**Calculated density and volume per atom for crystals of two elements**

For this table I ran VASP with PBE on 15 crystals of two elements and took their density and volume per atom from the output. The mean atomic mass is not something I calculated. It follows directly from the formula.

| crystal | structure | density (g/cm³) | volume per atom (Å³) | mean atomic mass (u) |
|---|---|---|---|---|
| CoRh | P-3m1 | 10.6 | 12.7 | 80.9 |
| TiFe | CsCl type | 6.7 | 12.9 | 51.9 |
| Ru3Mo | Cu3Au type | 11.7 | 14.2 | 99.8 |
| Ru7Si4 | P-6m2 | 8.6 | 14.3 | 74.5 |
| Al7Co | Pmmm | 3.4 | 15.1 | 31.0 |
| Pd3Mo | I4/mmm | 11.4 | 15.1 | 103.8 |
| PtSi4 | P4/nbm | 6.7 | 15.3 | 61.5 |
| Ti3Mo4 | C2/m | 7.8 | 16.0 | 75.3 |
| AgPt | Pmmn | 15.2 | 16.6 | 151.5 |
| Li3Mn | P4/mmm | 1.9 | 16.7 | 18.9 |
| Si7C | Amm2 | 2.5 | 17.7 | 26.1 |
| CuS | P4_2/mmc | 4.3 | 18.4 | 47.8 |
| YPt2 | cubic Laves | 14.0 | 18.9 | 159.7 |
| Mg7V | I4/mmm | 2.1 | 21.5 | 27.6 |
| PbBi | P4/mmm | 10.7 | 32.3 | 208.1 |

As far as I can tell, knowing the volume per atom of a crystal in this set tells you little about its density. The density follows from the mean atomic mass over the volume per atom, times 1.6605 to go from u per Å³ to g/cm³.